Crystals of space group F-43m that contain tungsten and their density and Fermi velocity

For 9 crystals of space group F-43m that contain tungsten we ran PBE calculations in VASP 6.6.1. The table shows the resulting density and Fermi velocity.

```
crystal  density (g/cm³)  mean Fermi velocity (×10⁵ m/s)
AlCuWMo           10.323                           5.132
TaAlWMo           12.457                           3.439
AlNiWMo           10.508                           3.059
AlAgRuW           11.271                           2.956
TaNiWMo           14.056                           2.777
NbNiWMo           11.690                           2.590
TiAlWMo            9.351                           2.408
TiNiRuW           11.349                           2.129
TiNiCuW           10.578                           2.072
```

The density ranges from 9.351 g/cm³ for TiAlWMo up to 14.056 g/cm³ for TaNiWMo. Sorting by Fermi velocity does not bring any clear order into density for this set. Averaged over the 3 crystals that contain titanium, the density is 10.426 g/cm³, compared with 11.717 g/cm³ for the rest.